## Point defects in crystals that contain niobium: density of states near the Fermi level and substitution energy

The table lists the density of states near the Fermi level and substitution energy of 10 point defects in crystals that contain niobium, all calculated with rVV10 in VASP.

| crystal | crystal structure | defect | DOS within 0.4 eV of the Fermi level (states/eV per atom) | substitution energy (eV) |
|---|---|---|---|---|
| NbWS4 | P-6m2 | Sb-doped, cell of 24 atoms | 0.245 | 4.70 |
| NbS3 | P-1 | Ti-doped, cell of 32 atoms | 0.264 | −0.65 |
| TaNbPdSe6 | Cm | Sb-doped, cell of 45 atoms | 0.280 | 1.40 |
| NbSnSeS3 | Cm | As-doped, cell of 36 atoms | 0.309 | 1.87 |
| NbSn2S6 | P-3m1 | Cl-doped, cell of 36 atoms | 0.363 | −0.32 |
| NbWSe4 | P-6m2 | As-doped, cell of 24 atoms | 0.445 | 1.55 |
| NbMoTe4 | P-6m2 | W-doped, cell of 24 atoms | 0.454 | 0.60 |
| NbVS4 | P-6m2 | W-doped, cell of 24 atoms | 0.512 | 0.69 |
| NbMoS4 | Cm | Te-doped, cell of 36 atoms | 0.549 | 1.23 |
| NbS2 | P6_3/mmc | In-doped, cell of 24 atoms | 0.635 | 3.83 |

In these data, the substitution energy does not follow the density of states near the Fermi level in any clear way. At the top of the substitution energy range stands Sb-doped NbWS4 with 4.70 eV. At the bottom stands Ti-doped NbS3 with −0.65 eV. Energies below refer to neutral defects, with atoms added or removed by exchange with the pure elements.